Here are the volume per atom and maximum atomic spin moment I calculated for 10 crystals that contain oxygen, using PBE+U as implemented in VASP. Unlike the other columns, the mean atomic mass was not calculated but simply taken from the formula.

| crystal | volume per atom (Å³) | mean atomic mass (u) | max. spin moment of an atom (μB) |
|---|---|---|---|
| Rb2Mn2FeO4 (C2/c) | 17.01 | 44.5 | 4.51 |
| KMnAg2O3 (Pnma) | 15.88 | 51.1 | 4.08 |
| Sr4V2O7 (Cmce) | 15.01 | 43.4 | 1.85 |
| Sr5NiSn3O12 (P31m) | 14.76 | 49.8 | 1.69 |
| Mg2VAs2O9 (I4cm) | 14.76 | 28.1 | 1.09 |
| Na3CoNiO4 (Cmcm) | 13.31 | 27.8 | 1.79 |
| Ni3Hg3B4O12 (R3) | 12.52 | 46.0 | 1.81 |
| Mg4V2O9 (P-3c1) | 10.29 | 22.9 | 0.00 |
| Li5Fe2Ni3O10 (P-1) | 8.96 | 24.1 | 3.81 |
| Li3FeNi2O6 (C2/m) | 8.92 | 24.2 | 4.22 |

The volume per atom and the mean atomic mass broadly go together here, so that a larger volume per atom usually comes with a higher mean atomic mass. An example that does not follow the pattern is Mg2VAs2O9, whose volume per atom of 14.76 Å³ exceeds the 12.52 Å³ of Ni3Hg3B4O12, while the mean atomic mass of Mg2VAs2O9 (28.1 u) is lower than that of Ni3Hg3B4O12 (46.0 u).